## Table of ionisation energy, minimum direct gap and surface energy relative to the bulk and H2 for films that contain silicon

The table lists the ionisation energy, minimum direct gap and surface energy relative to the bulk and H2 of 11 films that contain silicon, calculated with PBE in GPAW 26.7.0.

```
crystal        crystal structure              film  ionisation energy (eV)  minimum direct gap (eV)  surface energy against bulk and H2 (J/m²)
SiGe4(001)                  C2/m   5.5 Å, H-capped                     5.2                    2.033                                       0.52
SiGe5(010)                  Imm2   6.1 Å, H-capped                     4.8                    1.511                                       0.35
Si2Sn(010)                  Imm2   6.2 Å, H-capped                     4.8                    1.096                                       0.29
SiGe2(100)                 I-4m2   4.0 Å, H-capped                     5.0                    1.991                                       0.25
Si2Ge3Sn(010)               Imm2  12.3 Å, H-capped                     4.2                    0.647                                       0.24
SiGe(110)            zinc blende  13.9 Å, H-capped                     4.5                    0.961                                       0.24
Si3Ge2Sn(100)               Imm2   4.1 Å, H-capped                     4.8                    1.527                                       0.23
Si2Ge(11-20)                P3m1   3.9 Å, H-capped                     5.1                    2.131                                       0.18
Si3Sn(100)                  Pmma   6.0 Å, H-capped                     4.6                    0.944                                       0.13
SiSn(11-20)                 P3m1   8.5 Å, H-capped                     4.6                    1.056                                       0.08
SiC(110)             zinc blende  10.8 Å, H-capped                     5.1                    1.900                                      −0.09
```

Among these crystals, the minimum direct gap is largest for Si2Ge(11-20), at 2.131 eV, and smallest for Si2Ge3Sn(010), at 0.647 eV. The ionisation energy and the minimum direct gap tend to rise together: a higher ionisation energy usually comes with a larger minimum direct gap. The tendency fails for SiGe4(001) and Si2Ge(11-20). Although SiGe4(001) has the higher ionisation energy, 5.2 eV against 5.1 eV, its minimum direct gap of 2.033 eV is smaller than the 2.131 eV of Si2Ge(11-20).